Elastic constant C44, shear modulus and elastic constant C12 of crystals that contain potassium

We ran PET-OMat-S calculations in UPET for 15 crystals that contain potassium. The table shows the resulting elastic constant C44, shear modulus and elastic constant C12.

```
crystal      structure  C44 (GPa)  shear modulus (GPa)  C12 (GPa)
K3BaSe2I        P4/mmm       3.30                  7.7       9.53
K3BaSe2Br       P4/mmm       3.87                  8.6       9.62
K6AsP            P-6m2       4.98                  5.7      12.94
Rb2K2PCl          R-3m       5.19                  4.8       6.50
K4MgAsP            R3m       6.41                  8.2       8.65
K8SeS3           Pm-3m       7.38                  8.5       9.54
K4PbP2            R-3m       7.65                  8.2       9.11
KLaSn2Se6       P4/mmm       8.11                  7.6      48.39
KMgBi           P4/nmm       9.85                 11.9       8.56
K3SeF            Pm-3m      11.19                 14.2       8.41
K3TeF            Pm-3m      11.92                 13.2       9.40
KBi2       cubic Laves      14.12                 11.8      24.15
KPd2As2         P4/mmm      32.42                 29.4      20.11
K2HfMoO6        P4/mmm      78.90                 99.1      56.26
K2OsMoO6        P4/mmm      87.44                105.9      94.37
```

The shear modulus spans from 4.8 GPa for Rb2K2PCl to 105.9 GPa for K2OsMoO6. Compare the shear modulus and elastic constant C44 columns. Mostly, where the shear modulus is higher, the elastic constant C44 is higher too. Take K3BaSe2Br and KLaSn2Se6. The shear modulus of K3BaSe2Br is higher (8.6 GPa vs. 7.6 GPa), but its elastic constant C44 is lower (3.87 GPa vs. 8.11 GPa). This goes against the trend.